# Point defects in crystals that contain oxygen: change in volume per atom and distance to the site's neighbours

Below are 10 point defects in crystals that contain oxygen. For each one, the table gives change in volume per atom and distance to the site's neighbours. The values come from CHGNet 0.3.0 calculations in the chgnet package.

```
crystal    crystal structure                      defect  change in volume (%)  mean distance to neighbours (Å)
VO2                 P4_2/mnm  Bi-doped, cell of 24 atoms                   6.8                           2.2455
HfNb3O8                 R-3m                     4.17% N                   4.2                           2.2527
Ga2O3                   C2/m                    8.33% Hg                   3.9                           2.1370
IrWO4                 I4_1md                    12.5% Sb                   2.3                           2.2058
ThTi2O6                 C2/c                    12.5% In                   1.7                           2.1547
WO3                  P-42_1m                     8.33% N                   1.2                           1.8131
SrO                rock salt   H-doped, cell of 32 atoms                   1.0                           2.6854
MgZnO2                  P3m1   N-doped, cell of 32 atoms                   0.8                           2.0235
Ti2CoNiO6                 R3  Fe-doped, cell of 40 atoms                   0.4                           2.1440
PbTiO3                P2_1/m  Sn-doped, cell of 30 atoms                  −1.0                           2.4304
```

There is no clear link between distance to the site's neighbours and change in volume per atom in these data. Split the table in two. The 3 crystals that contain titanium have a mean change in volume per atom of 0.4 %. The rest have a mean of 2.9 %. Compare Ga2O3 with 8.33% Hg and Fe-doped Ti2CoNiO6. The distance to the site's neighbours is almost equal (2.1370 Å, 2.1440 Å). The change in volume per atom is not (3.9 %, 0.4 %).